This section reports Debye temperature, elastic constant C12 and elastic constant C33 of 13 crystals of space group I4/mmm, computed with SevenNet-0 in SevenNet 0.13.0.

| crystal | elastic Debye temperature (K) | C12 (GPa) | C33 (GPa) |
|---|---|---|---|
| CsRb3I2Br2 | 84 | 4.92 | 25.0 |
| K2CdH4 | 276 | 10.48 | 39.8 |
| Cs2Sr2BrCl5 | 176 | 20.61 | 40.3 |
| Ca2Eu2As2O | 236 | 33.76 | 83.1 |
| Sr4Hf3O10 | 461 | 66.31 | 263.0 |
| Mg6CdO7 | 645 | 87.11 | 234.3 |
| Mg6HgO7 | 534 | 92.24 | 210.3 |
| Ag5Au4 | 125 | 96.20 | 124.0 |
| CoNi8 | 453 | 123.91 | 288.9 |
| WSi2 | 362 | 163.08 | 440.4 |
| Zr4HfC2N3 | 552 | 197.66 | 486.7 |
| NbMo2 | 252 | 217.55 | 249.4 |
| Zr3Hf2N5 | 465 | 247.29 | 472.0 |

At the upper end of the Debye temperature range is Mg6CdO7 with 645 K. At the lower end is CsRb3I2Br2 with 84 K. The elastic constant C33 and the Debye temperature broadly rise together: a higher elastic constant C33 usually comes with a higher Debye temperature. WSi2 and Mg6CdO7 do not follow this tendency. WSi2 has the higher elastic constant C33 (440.4 GPa against 234.3 GPa), but its Debye temperature (362 K) is lower than that of Mg6CdO7 (645 K). The 3 crystals that contain hafnium have a mean Debye temperature of 493 K. For the others the mean is 314 K.